### Computed values for crystals of space group P-3m1: density and volume per atom

Listed here are 16 crystals of space group P-3m1 together with their density and volume per atom. The values were computed with PBE in VASP 6.6.1. The mean atomic mass is listed for reference. It was not computed. It is fixed by the formula.

```
crystal   density (g/cm³)  volume per atom (Å³)  mean atomic mass (u)
Li3B2H               1.47                   8.2                     7
ZrH5                 2.30                  11.6                    16
Na6Bi                2.35                  34.9                    50
Sc5S                 3.08                  23.1                    43
Na2TeC2              3.63                  18.1                    40
Sn2P3                4.42                  24.8                    66
Ba3O2                5.07                  29.1                    89
Ti3Ge2               5.31                  18.1                    58
Li2Sb3               5.39                  23.4                    76
Ge2SnSe3             5.70                  24.3                    83
Ti2TeO               6.52                  15.2                    60
Ag2PdS2              6.98                  18.4                    77
La3LuO2              7.29                  23.7                   104
ZrNb2C3              7.34                  11.8                    52
BiTe                 7.76                  36.0                   168
Ni2Cu                8.91                  11.2                    60
```

Which crystal has the highest density? It is Ni2Cu, at 8.91 g/cm³. The lowest belongs to Li3B2H, at 1.47 g/cm³. Now compare mean atomic mass and density. Crystals with a higher mean atomic mass mostly have a higher density as well. This is a tendency, not a strict rule. Not every pair follows the trend. For Ba3O2 the mean atomic mass is 89 u and the density is 5.07 g/cm³. For ZrNb2C3 they are 52 u and 7.34 g/cm³. So Ba3O2 has the higher mean atomic mass, but its density is lower. Ba3O2 is less dense than ZrNb2C3, even though its atoms are heavier. The reason is that they take up more room: 29.1 Å³ per atom against 11.8 Å³.